## Results for crystals of space group Amm2: mean nearest-neighbour distance, formation energy and density

Listed below are the mean nearest-neighbour distance, formation energy and density of 15 crystals of space group Amm2, as calculated with HSE06 in the unnamed code. Keep in mind that the mean atomic mass comes from the chemical formula, not from the calculations.

| crystal | mean nearest-neighbour distance (Å) | formation energy (eV/atom) | mean atomic mass (u) | density (g/cm³) |
|---|---|---|---|---|
| TiAl4Mo | 2.640 | -0.3299 | 41.96 | 4.57 |
| SrNb6O16 | 1.948 | -2.8142 | 39.18 | 5.09 |
| BaNb6O16 | 1.953 | -2.8053 | 41.34 | 5.26 |
| Nb6PbO16 | 1.947 | -2.6080 | 44.37 | 5.72 |
| BaSrZn2O4 | 2.148 | -2.1079 | 52.46 | 5.93 |
| Y3BiSe2O4 | 2.425 | -2.6775 | 69.76 | 6.54 |
| Zr2TeSe | 2.778 | -1.1957 | 97.25 | 7.47 |
| Ti3Ag5 | 2.838 | 0.1113 | 85.37 | 8.14 |
| Ti2Pd3MoGe3 | 2.527 | -0.5873 | 80.98 | 8.80 |
| Hf2Co4SiGe3 | 2.358 | -0.3493 | 83.87 | 10.09 |
| Hf3Nb3B4 | 2.251 | -0.6130 | 85.74 | 10.53 |
| W2Si3Ge | 2.596 | -0.2443 | 87.43 | 10.56 |
| Zr3Ta5N8 | 2.208 | -1.3830 | 80.65 | 12.25 |
| Ta5Nb3N8 | 2.194 | -1.2300 | 80.97 | 12.83 |
| Ta5Mo3N8 | 2.176 | -0.8045 | 81.54 | 13.22 |

Ta5Mo3N8 has the highest density of all entries (13.22 g/cm³), while TiAl4Mo has the lowest (4.57 g/cm³). In most cases, the crystal with the higher mean atomic mass also has the higher density.

An exception: Zr2TeSe has a mean atomic mass of 97.25 u and Ta5Nb3N8 one of 80.97 u, so the mean atomic mass of Zr2TeSe is higher. Even so, the density of Zr2TeSe (7.47 g/cm³) is lower than that of Ta5Nb3N8 (12.83 g/cm³). The density of Zr2TeSe is lower than that of Ta5Nb3N8, despite its heavier atoms. Its atoms take up more room (21.63 Å³ against 10.48 Å³ per atom), and since density is mean atomic mass divided by volume per atom, this is what decides it. Likewise, Ti3Ag5 does not follow the tendency when set beside Zr3Ta5N8. Its mean atomic mass (85.37 u) is higher than that of Zr3Ta5N8 (80.65 u), while its density (8.14 g/cm³) is lower than that of Zr3Ta5N8 (12.25 g/cm³). Why is Ti3Ag5 the less dense one when its atoms are heavier? Because the volume per atom of Ti3Ag5 is 17.42 Å³, compared with 10.94 Å³ for Zr3Ta5N8, and this difference outweighs the difference in mass. Although Ti2Pd3MoGe3 and Ta5Mo3N8 are close in mean atomic mass, at 80.98 u and 81.54 u, their density is quite different (8.80 g/cm³ and 13.22 g/cm³).